### Notes on crystals that contain tantalum: formation energy, volume per atom and density

Calculations with r2SCAN in VASP 6.6.1 give the formation energy, volume per atom and density of 10 crystals that contain tantalum. The table collects the results.

```
crystal              formation energy (eV/atom)  volume per atom (Å³)  density (g/cm³)
TaPt (P4/mmm)                             −0.69                 16.17            19.31
Ta5B6 (Cmmm)                              −0.83                 10.67            13.72
TaIr2MoSi2 (Pmn2_1)                       −0.73                 14.49            13.70
TaSi (Pnma)                               −0.42                 15.18            11.43
TaAgN2 (R-3m)                             −0.65                 13.47             9.76
Ti2TaPd3Si2Ge (Pm)                        −0.71                 15.09             8.86
YTaSi2 (Pmc2_1)                           −0.55                 17.81             7.60
Na3LiTa4O12 (R32)                         −2.92                 11.56             7.12
TiTaAl3Co (Amm2)                          −0.35                 14.71             6.94
Na2TaNbO6 (P4/mmm)                        −2.76                 12.47             5.54
```

The density reaches its maximum for TaPt and its minimum for Na2TaNbO6. The two values are 19.31 g/cm³ and 5.54 g/cm³. For these crystals, the volume per atom and the density appear to be unrelated.

The density of a crystal follows from two quantities. One is the mean atomic mass, the other the volume per atom. Their quotient, in u per Å³, times 1.6605 gives g/cm³. A similar volume per atom does not imply a similar density. For TaIr2MoSi2 the values are 14.49 Å³ and 13.70 g/cm³. For TiTaAl3Co they are 14.71 Å³ and 6.94 g/cm³.